We report the distance to the site's neighbours and substitution energy of 7 lead-doped crystals that contain indium. All values were obtained from PBEsol calculations performed with VASP.

```
crystal    crystal structure                             defect  mean distance to neighbours (Å)  substitution energy (eV)
In                       bcc         Pb-doped, cell of 32 atoms                           3.2928                     0.105
MgIn2                 I4/mmm         Pb-doped, cell of 27 atoms                           3.2715                     0.401
InBr                    Cmcm         Pb-doped, cell of 24 atoms                           3.2675                     0.694
InAlSb2                  R3m         Pb-doped, cell of 28 atoms                           2.9638                     0.915
GaInSeS                    –  Pb-doped, sheet, cell of 36 atoms                           2.7117                     1.410
ScInN2                  R-3m         Pb-doped, cell of 28 atoms                           2.3928                     6.830
Al2GaInO6                 R3         Pb-doped, cell of 40 atoms                           2.3122                     6.868
```

The largest distance to the site's neighbours in the table, 3.2928 Å, belongs to Pb-doped In, and the smallest, 2.3122 Å, to Pb-doped Al2GaInO6. No crystal deviates: the sequence by substitution energy is the complete reversal of the sequence by distance to the site's neighbours.